Crystals that contain lead and their longitudinal speed of sound and transverse speed of sound

Calculated values of longitudinal speed of sound and transverse speed of sound are reported here for 16 crystals that contain lead. They were obtained with UPET at the PET-MAD-S 1.6 level.

| crystal | structure | longitudinal speed of sound (km/s) | transverse speed of sound (km/s) |
|---|---|---|---|
| InPbI3 | Cmcm | 2.088 | 1.0 |
| CdPbSe2 | Pmn2_1 | 2.171 | 1.2 |
| PtPb4 | Ccce | 2.172 | 1.1 |
| LiPb | P4/mmm | 2.484 | 1.1 |
| PtPb2 | fluorite | 2.791 | 1.3 |
| Hg3PbS4 | P-43m | 2.837 | 0.8 |
| Pb2BrN | R-3m | 3.085 | 1.5 |
| Pb3Se2S | Immm | 3.228 | 1.7 |
| Pb2SeS | Imma | 3.305 | 1.8 |
| Sn3PbSe4 | Pm-3m | 3.545 | 1.9 |
| LiPbH3 | cubic perovskite | 3.635 | 2.2 |
| Ge2PbSe3 | P-3m1 | 3.865 | 2.2 |
| Cd2SnPbP4 | I-4 | 4.166 | 2.2 |
| Y3PbC | Pm-3m | 4.823 | 2.9 |
| V2Pb2O7 | Fd-3m | 5.380 | 2.7 |
| Si4GePb2C5 | Pm | 6.225 | 3.6 |

The transverse speed of sound and the longitudinal speed of sound are positively correlated in this set, in that a higher transverse speed of sound usually goes together with a higher longitudinal speed of sound. The trend does not hold for CdPbSe2 and Hg3PbS4. The transverse speed of sound is higher for CdPbSe2 (1.2 km/s) than for Hg3PbS4 (0.8 km/s), but the longitudinal speed of sound of CdPbSe2, 2.171 km/s, is lower than the 2.837 km/s of Hg3PbS4. The values of transverse speed of sound span the interval between 0.8 km/s, for Hg3PbS4, and 3.6 km/s, for Si4GePb2C5.